**Calculated band gaps of crystals of three elements**

The following table holds calculated band gaps for 9 crystals of three elements. The calculations used HSE06+D3(BJ) and were run in the unnamed plane-wave code. All structures used here had first been relaxed with r2SCAN. The mean atomic mass is not a result of the calculations but follows directly from the formula.

| crystal | structure | mean atomic mass (u) | band gap (eV) |
|---|---|---|---|
| NbVS4 | P2_1/c | 45.3 | 0.00 |
| NbVSe4 | P2_1/c | 76.6 | 0.00 |
| Zr3Ge3N8 | R-3m | 43.1 | 0.44 |
| AlIn5As6 | Cm | 87.6 | 0.72 |
| NbVO4 | P2_1 | 34.6 | 1.65 |
| SrTiO3 | P4mm | 36.7 | 3.35 |
| HfGeO4 | P-3m1 | 52.5 | 4.15 |
| K3VO4 | I-42m | 29.0 | 5.19 |
| Na3VO4 | I-42m | 23.0 | 5.58 |

In most cases, where the band gap is larger, the mean atomic mass is lower. AlIn5As6 and NbVS4 depart from this pattern. The band gap is larger for AlIn5As6 (0.72 eV) than for NbVS4 (0.00 eV), yet the mean atomic mass of AlIn5As6, at 87.6 u, is higher than the 45.3 u found for NbVS4. A mean band gap of 3.98 eV is found for the 5 crystals that contain oxygen, compared with 0.29 eV for the rest.